All values in the table were calculated with PBE+D3(BJ) using SIESTA 5.4.2. They cover the band gap and mean nearest-neighbour distance of 11 sheets that contain sulfur.

```
crystal,form,band gap (eV),mean nearest-neighbour distance (Å)
GeSeS,2 layers,0.0,2.506
BiSbTe2S,"turned 180°, Te over Te",0.5,2.953
Bi2Te2S,2 layers,0.6,3.028
BiSbS3,single layer,0.8,2.714
Sn3Se5S,single layer,0.9,2.695
Bi3SbS6,single layer,1.0,2.759
SnS2,4 layers,1.2,2.610
Al2SeS,single layer,2.1,2.401
Ga2SeS,single layer,2.3,2.433
ZnCdP2S6,single layer,2.3,2.181
GaS,single layer,2.5,2.367
```

Across the table, the mean nearest-neighbour distance largely falls as the band gap rises. Compare Bi3SbS6 and GeSeS: band gap 1.0 eV and 0.0 eV, mean nearest-neighbour distance 2.759 Å and 2.506 Å. Despite the larger band gap, Bi3SbS6 has the larger mean nearest-neighbour distance. In the table, ZnCdP2S6 has the smallest mean nearest-neighbour distance, 2.181 Å, and Bi2Te2S the largest, 3.028 Å.